Table: shear modulus, formation energy and volume per atom of crystals that contain nitrogen

Each row of the table is one of 10 crystals that contain nitrogen. The columns hold shear modulus, formation energy and volume per atom, and these were computed in UPET with PET-OMAD-S.

```
crystal       structure  shear modulus (GPa)  formation energy (eV/atom)  volume per atom (Å³)
Ti2TaNbN4           R3m               143.45                      -1.565                  9.90
HfNb7N8            Pmmm               155.89                      -1.279                 10.60
CuAsN2            I-42d                63.45                       0.400                 11.17
Al5Ga2InN8           Cm                98.39                      -1.058                 11.27
YAlInN3           P-3m1                89.70                      -0.873                 11.69
ScAl2GaIn2N6         Cm                72.29                      -0.862                 12.75
Ta2Nb2CN           P3m1                83.00                      -0.784                 13.47
Zr4AsN3           Pm-3m               102.99                      -1.301                 14.04
Al2B3P4N             Cm                25.55                      -0.194                 15.27
Al2GaP2N          I-4m2                58.40                      -0.605                 16.33
```

The highest shear modulus in this set belongs to HfNb7N8, and the lowest shear modulus belongs to Al2B3P4N. Their values are 155.89 GPa and 25.55 GPa. Sorting the rows by shear modulus reveals a pattern. Crystals whose shear modulus is higher tend to have a formation energy that is lower, though not in every case. Not every pair fits. Compare HfNb7N8 (shear modulus 155.89 GPa, formation energy -1.279 eV/atom) with Ti2TaNbN4 (shear modulus 143.45 GPa, formation energy -1.565 eV/atom). The shear modulus is higher for HfNb7N8, and yet the formation energy is higher. Averaged over the 3 crystals that contain niobium, the shear modulus is 127.45 GPa. Averaged over all other crystals, it is 72.97 GPa.